Here we have 20 crystals of two elements, and for each one the table lists the effective electron mass and effective hole mass, all calculated with PBE in PySCF. One thing to keep in mind is that the structures were relaxed beforehand with a different method, PBEsol.

```
crystal,structure,electron mass (mₑ),hole mass (mₑ)
CsF,rock salt,1.5,2.149
CaCl2,Pnnm,0.9,3.263
CaI2,Pnnm,0.6,0.660
Li3P,Fm-3m,0.4,0.401
Li3As,Fm-3m,0.4,0.339
BN,wurtzite,0.4,0.693
Li3Sb,Fm-3m,0.4,0.273
SiC,P3m1,0.3,0.578
AlP,zinc blende,0.3,0.350
SnC,zinc blende,0.3,0.262
SiC,zinc blende,0.3,0.505
BaTe,rock salt,0.3,0.274
Si2Ge,P-3m1,0.3,0.181
InBr,Cmcm,0.2,0.248
InI,Cmcm,0.2,0.191
GaN,zinc blende,0.2,0.353
CdS,zinc blende,0.1,0.295
PbTe,rock salt,0.1,0.072
ZnSe,wurtzite,0.1,0.271
GeTe,R3m,0.1,0.124
```

- There's a trend here: go to a larger effective hole mass and the effective electron mass tends to be larger too.
- Not every pair fits. With 0.295 mₑ, CdS has a larger effective hole mass than Si2Ge (0.181 mₑ), and still its effective electron mass of 0.1 mₑ is smaller than that of Si2Ge, 0.3 mₑ.
- For Li3P 0.401 mₑ, Li3As 0.339 mₑ, Li3Sb 0.273 mₑ, where one element steps down a group, the effective hole mass decreases from each crystal to the next.
- Nothing in the table has an effective hole mass above that of CaCl2, 3.263 mₑ, or below that of PbTe, 0.072 mₑ.